The table lists the minimum optical phonon frequency, band gap and maximum zone-centre phonon frequency without LO shift of 12 crystals that contain sulfur, calculated with rVV10 in the unnamed plane-wave code.

```
crystal	min. optical phonon at Γ (cm⁻¹)	band gap (eV)	max. phonon at Γ, no LO shift (cm⁻¹)
ZrSeS (P3m1)	106	0.587	295.57
Ge7SnS8 (Cm)	39	1.267	304.79
GaInSeS2 (Cmc2_1)	36	0.938	353.07
H12C22SN2O2 (P-1)	32	0.953	3178.69
Zr2SeS3 (P3m1)	28	0.527	321.75
BiSBr (Pnma)	26	1.787	271.52
TaMoS4 (P-6m2)	23	0.000	425.50
NbTeS (P-6m2)	20	0.000	351.08
TaW3Se2S6 (P3m1)	14	0.000	402.39
WMoS6 (Amm2)	-101	0.000	517.09
Pb2SO (P-4m2)	-123	0.183	230.18
Sb2P2S3 (R-3m)	-132	0.000	408.47
```

In general, the minimum optical phonon frequency rises with the band gap, although not in every case. BiSBr departs from this tendency: its band gap is larger than that of ZrSeS (1.787 eV against 0.587 eV), yet its minimum optical phonon frequency is lower (26 cm⁻¹ against 106 cm⁻¹). Another exception involves Pb2SO and TaMoS4. The band gap of Pb2SO is larger than that of TaMoS4, at 0.183 eV versus 0.000 eV, but its minimum optical phonon frequency of -123 cm⁻¹ is lower than the 23 cm⁻¹ of TaMoS4.

Negative entries in the phonon table represent imaginary frequencies. Any such mode indicates that the structure, as given, is not stable. Whether each of these crystals can actually be made lies outside what such calculations show, and some exist only on paper.